The table lists the change in volume per atom and maximum gap near the Fermi level of 19 point defects in crystals that contain aluminium, calculated with PBE in the unnamed plane-wave code.

| crystal | crystal structure | defect | change in volume (%) | max. gap near the Fermi level (eV) |
|---|---|---|---|---|
| AlN | wurtzite | S-doped, cell of 48 atoms | 3.30 | 3.8 |
| Al3InO6 | R3 | Ga-doped, cell of 40 atoms | 0.70 | 3.4 |
| Al2S3 | P6_1 | Cl-doped, cell of 30 atoms | 1.35 | 3.1 |
| Al2GaInO6 | R3 | 25% Si | −0.17 | 2.4 |
| AlGa2N3 | R3 | Si-doped, cell of 48 atoms | 0.06 | 2.4 |
| Sr4TaAlO8 | C2/m | 6.25% N | 0.68 | 2.4 |
| AlInO3 | R3c | Si-doped, cell of 40 atoms | −0.19 | 2.1 |
| Mg3AlGaO6 | R3m | Cl-doped, cell of 44 atoms | 4.30 | 1.9 |
| NbAlO4 | C2/m | As-doped, cell of 48 atoms | 1.86 | 1.5 |
| ScAlN2 | P3m1 | Ge-doped, cell of 36 atoms | 4.41 | 1.2 |
| ScAlIn2N4 | P-42m | 6.25% Cd | 0.14 | 1.1 |
| ScAlGa2In2N6 | Cm | Se-doped, cell of 36 atoms | 4.11 | 1.0 |
| Al5BiSb4 | I-4m2 | Se-doped, cell of 50 atoms | −0.40 | 0.8 |
| AlGa2As3 | Imm2 | Zn-doped, cell of 30 atoms | −0.22 | 0.7 |
| Al4SbAs2P | P-42m | Se-doped, cell of 32 atoms | 0.82 | 0.6 |
| AlGaSbAs | R3m | Si-doped, +0.8% biaxial strain in the (0001) plane, cell of 28 atoms | 0.23 | 0.4 |
| Al2SbAs | Cm | 4.17% Ge | 0.38 | 0.4 |
| Al2Os | I4/mmm | Zn-doped, −1.6% biaxial strain in the (001) plane, cell of 48 atoms | 0.02 | 0.4 |
| AlCuSeS | Cm | 25% Cl, −2.25% biaxial strain in the (11-20) plane | 5.78 | 0.3 |

The change in volume per atom ranges from −0.40 % for Se-doped Al5BiSb4 to 5.78 % for AlCuSeS with 25% Cl. The maximum gap near the Fermi level shows no systematic dependence on the change in volume per atom for these crystals. Separating the 3 crystals that contain scandium from the others gives mean changes in volume per atom of 2.89 % and 1.16 %, respectively.